Calculated density of states near the Fermi level, net spin moment per atom and degree of spin polarisation near the Fermi level of crystals that contain oxygen

The table lists the density of states near the Fermi level, net spin moment per atom and degree of spin polarisation near the Fermi level of 6 crystals that contain oxygen, calculated with vdW-DF2 in SIESTA. Relaxation of the crystal structures had been done with PBEsol before the present calculations. The column of mean atomic mass follows from the chemical formula and was not calculated.

| crystal | DOS within 0.2 eV of the Fermi level (states/eV per atom) | mean atomic mass (u) | net moment per atom (μB) | degree of spin polarisation (%) |
|---|---|---|---|---|
| Ti2MnCrO6 (R3) | 0.343 | 30 | 0.700 | 99 |
| VO2 (P4_2/mnm) | 0.475 | 28 | 0.333 | 98 |
| VO2 (rutile) | 0.469 | 28 | 0.333 | 98 |
| Ti2MnFeO6 (R3) | 0.362 | 30 | 0.900 | 81 |
| NiAg2GeO4 (Pmm2) | 0.238 | 51 | 0.123 | 53 |
| SrCaScReO6 (F-43m) | 0.430 | 45 | 0.075 | 26 |

In most cases, where the degree of spin polarisation near the Fermi level is higher, the mean atomic mass is lower. Ti2MnCrO6 and VO2 (P4_2/mnm) depart from this pattern. The degree of spin polarisation near the Fermi level is higher for Ti2MnCrO6 (99 %) than for VO2 (P4_2/mnm) (98 %), yet the mean atomic mass of Ti2MnCrO6, at 30 u, is higher than the 28 u found for VO2 (P4_2/mnm).